Density and volume per atom, computed for crystals of two elements

This table covers 8 crystals of two elements. Their density and volume per atom were calculated with PBEsol using SIESTA.

| crystal | structure | density (g/cm³) | volume per atom (Å³) |
|---|---|---|---|
| Co4B3 | C2/c | 7.87 | 8.08 |
| AlCu3 | Fm-3m | 7.50 | 12.04 |
| MoO2 | Fd-3m | 6.38 | 11.09 |
| MoP2 | C2/m | 6.08 | 14.37 |
| AlSb | Pmmn | 5.32 | 23.23 |
| Ge7C | P3m1 | 5.26 | 20.53 |
| BaSi4 | I4/mmm | 3.95 | 20.98 |
| Mg5Al3 | Amm2 | 2.11 | 19.93 |

Crystals with a larger volume per atom tend to have a lower density. AlSb runs against this tendency: its volume per atom of 23.23 Å³ is larger than that of Mg5Al3 (19.93 Å³), yet its density, 5.32 g/cm³, is higher than the 2.11 g/cm³ of Mg5Al3. Although AlSb has the larger volume per atom, it is the denser of the two because its atoms are heavier on average: 74.4 u against 25.3 u for Mg5Al3. Density is the mean atomic mass divided by the volume per atom, so the heavier atoms outweigh the extra room. In this set the volume per atom is largest for AlSb (23.23 Å³) and smallest for Co4B3 (8.08 Å³).